The following table holds calculated values of the minimum optical phonon frequency, formation energy, Young's modulus and density for 11 crystals that contain oxygen. The calculations were done with SevenNet-0 in SevenNet 0.13.0.

| crystal | structure | min. optical phonon at Γ (cm⁻¹) | formation energy (eV/atom) | Young's modulus (GPa) | density (g/cm³) |
|---|---|---|---|---|---|
| MgZn3Cd2O6 | C222 | 81.2 | -1.4991 | 87.0 | 5.42 |
| SrTi2PbO6 | Fm-3m | -154.7 | -2.7538 | 232.1 | 6.52 |
| TaNbO4 | Cmmm | 65.4 | -2.5581 | 187.6 | 7.70 |
| Hf3NbO8 | Pmm2 | 66.4 | -3.2108 | 121.8 | 9.33 |
| BaHf2PbO6 | Pmm2 | 34.8 | -3.0102 | 194.1 | 8.99 |
| HfTaO4 | P4/mmm | -175.8 | -2.9274 | 231.1 | 10.94 |
| Cd2SeSO8 | Pm | 58.3 | -1.1365 | 53.5 | 4.67 |
| Sc2Zn2CdO6 | R3m | 46.2 | -2.2752 | 108.8 | 4.87 |
| Ca3Ru2O7 | I4/mmm | -145.0 | -1.9286 | 106.5 | 4.75 |
| SiGeSn2O8 | I-4 | 91.7 | -1.8119 | 120.0 | 6.16 |
| Zr2HfSiO8 | C222 | 86.1 | -3.1257 | 134.7 | 5.45 |

The Young's modulus ranges from 53.5 GPa for Cd2SeSO8 to 232.1 GPa for SrTi2PbO6. Where the Young's modulus is higher, the density is mostly higher too. Against this tendency, SrTi2PbO6 has a higher Young's modulus than Hf3NbO8 (232.1 GPa against 121.8 GPa) and still a lower density (6.52 g/cm³ against 9.33 g/cm³). Where a phonon frequency is listed as negative in the table, an imaginary frequency is meant. The structure in question is therefore not stable in this form.